The table below covers 14 crystals of four elements. Its columns give the volume per atom, elastic constant C11, formation energy and shear modulus. None of these values was measured. They come from PET-OMat-S calculations in UPET 0.3.1.

| crystal | structure | volume per atom (Å³) | C11 (GPa) | formation energy (eV/atom) | shear modulus (GPa) |
|---|---|---|---|---|---|
| Al2InSb2As | I-4m2 | 29.7 | 88.7 | −0.1951 | 25.8 |
| MnPdBiSb | P3m1 | 22.1 | 92.7 | −0.1212 | 25.0 |
| Ga4InSb4As | R3m | 30.1 | 78.5 | −0.1326 | 24.9 |
| Al2Fe6Si3Sn | P3m1 | 14.2 | 319.2 | −0.2394 | 89.0 |
| SrLi4Se2I2 | P4/mmm | 28.7 | 43.5 | −1.3737 | 11.1 |
| Cr2W2PN3 | P3m1 | 10.3 | 411.8 | −0.3299 | 160.9 |
| AlB2Sb2As | P3m1 | 20.2 | 165.8 | 0.1611 | 60.3 |
| Co2Ni2SiGe | P3m1 | 11.2 | 311.3 | −0.3075 | 44.5 |
| LaZn2GaAs | P4/nmm | 20.6 | 98.3 | −0.5129 | 22.1 |
| BeCdHgSe3 | P3m1 | 25.7 | 65.0 | −0.4250 | 16.3 |
| TiAgRuW | P4mm | 16.3 | 266.9 | 0.0287 | 59.6 |
| InCu2BiSb2 | R3m | 24.2 | 76.0 | 0.0696 | 10.6 |
| TaNbCr2N2 | P4mm | 11.3 | 508.4 | −0.7346 | 149.8 |
| TiNiRuSi2 | I-4m2 | 14.1 | 220.4 | −0.5700 | 60.0 |

TaNbCr2N2 has the highest elastic constant C11 in the table, at 508.4 GPa. SrLi4Se2I2 has the lowest elastic constant C11, at 43.5 GPa. In most cases a higher elastic constant C11 goes with a higher shear modulus. The tendency does not always hold. For Co2Ni2SiGe the elastic constant C11 is 311.3 GPa, for AlB2Sb2As it is 165.8 GPa. The shear modulus of Co2Ni2SiGe is 44.5 GPa, which is lower than the 60.3 GPa of AlB2Sb2As. Among the crystals that contain antimony, 5 in all, the mean elastic constant C11 is 100.3 GPa. Among the others it is 249.4 GPa.